Listed below are 13 crystals of space group C2/m that contain oxygen. Their volume per atom and band gap on the k-point mesh were calculated in VASP 6.6.1 with PBE+U. A gap below 0.1 eV counts as zero. Unlike the other columns, mean atomic mass follows directly from the formula.

```
crystal       volume per atom (Å³)  gap on the k-point mesh (eV)  mean atomic mass (u)
VTl2O2F                       15.8                           0.0                    85
V2Ni2Au2O11                   12.5                           0.0                    46
Ti4Mn2Ag3O13                  11.9                           0.0                    38
V3CrHgO10                     13.9                           0.3                    38
Mn3SiO5                       12.0                           1.6                    30
Cs2Ga2Co2O7                   23.4                           1.8                    49
Sr2FeSb2O8                    18.0                           1.8                    46
VCo3AsO8                      11.3                           2.2                    33
NaCrS2O8                      12.8                           2.7                    22
TmFeGe2O7                     12.7                           3.0                    44
BaY2Cr2O7                     12.8                           3.0                    44
Rb2CoTe2O6                    18.3                           3.1                    53
Na2FeS2O6                     12.9                           4.4                    24
```

No clear link between band gap on the k-point mesh and mean atomic mass appears here. 4 crystals contain vanadium. Their mean band gap on the k-point mesh is 0.6 eV, that of the others 2.4 eV.